Computed layer spacing and energy above the bulk of sheets that contain selenium

The table below lists the layer spacing and energy above the bulk of 9 sheets that contain selenium. All values were calculated with rev-vdW-DF2 in VASP.

| crystal | form | layer spacing (Å) | energy above the bulk (J/m²) |
|---|---|---|---|
| SnPbSe3 | 2 layers | 9.793 | 0.40 |
| GaSe | 4 layers | 8.052 | 0.26 |
| ZnSnSeS | 2 layers | 7.960 | 0.30 |
| CdGeSe2 | 2 layers | 7.811 | 0.38 |
| WMo2Se6 | 2 layers | 6.517 | 0.37 |
| Mo2SeS3 | 2 layers | 6.292 | 0.39 |
| ZrHf2Se6 | 2 layers | 6.166 | 0.34 |
| GeSe2 | 4 layers | 6.099 | 0.33 |
| GaInTeSe | 2 layers | 5.185 | 0.37 |

The energy above the bulk does not follow the layer spacing in any recognizable way across the crystals listed. The highest energy above the bulk in the table belongs to SnPbSe3, with 0.40 J/m². The lowest energy above the bulk is that of GaSe, with 0.26 J/m². Although the layer spacing of ZnSnSeS (7.960 Å) is close to that of CdGeSe2 (7.811 Å), the two crystals differ markedly in energy above the bulk: 0.30 J/m² against 0.38 J/m².